I used VASP 6.6.1 with PBEsol to calculate the ionisation energy, minimum direct gap and electron affinity of 6 sheets that contain chlorine, and the table lists the results.

```
crystal    ionisation energy (eV)  minimum direct gap (eV)  electron affinity (eV)
MgHgCl4                      7.52                    2.821                   4.713
ZrHfP2Cl2                    5.83                    1.958                   4.684
LiClO4                       7.96                    6.553                   1.940
YCl3                         8.34                    5.065                   3.279
CdHgCl4                      7.58                    2.752                   4.829
SrSbSe2Cl                    5.39                    0.388                   5.098
```

SrSbSe2Cl has the largest electron affinity in the table, at 5.098 eV, while LiClO4 has the smallest, at 1.940 eV. Crystals with a larger minimum direct gap mostly have a smaller electron affinity. Compared with ZrHfP2Cl2, MgHgCl4 has a larger minimum direct gap, 2.821 eV against 1.958 eV. Its electron affinity, however, is larger: 4.713 eV for MgHgCl4 and 4.684 eV for ZrHfP2Cl2.